### Table of band gaps for crystals that contain copper

The table lists the band gaps of 15 crystals that contain copper, calculated with TASK in VASP 6.6.1. The geometries come from an earlier relaxation with r2SCAN. The mean atomic mass requires no calculation of the crystal. It follows from the formula alone.

```
crystal     structure  mean atomic mass (u)  band gap (eV)
CuSiP2          I-42d                 38.39           0.00
Cu3W4          P6/mmm                132.29           0.00
CdCu2SnSe4       Ama2                 84.26           0.00
Nb4Cu3         P6/mmm                 80.32           0.00
ScCuGe          P-62m                 60.38           0.00
Cu3Si2GeP6         C2                 42.11           0.00
CdCu2SnSe4       Aem2                 84.26           0.00
TlCu2BSe4         I-4                 82.27           0.38
Cu2ZnSnS4       I-42m                 54.93           0.73
Cu2ZnSnS4         I-4                 54.93           0.87
MgCu2SnS4         I-4                 49.79           1.07
Cu4SiGeS6          P1                 45.60           1.11
ZnCu2GeS4         I-4                 49.17           1.43
Ca2GaCuTe4      I-42m                 90.48           1.62
CuBSe2          I-42d                 58.07           2.13
```

A mean band gap of 1.04 eV is found for the 5 crystals that contain sulfur, compared with 0.41 eV for the rest. The band gap does not follow the mean atomic mass in any recognisable way within this table. Calculations of this kind do not show whether all of these crystals can be made, and some of them exist only on paper.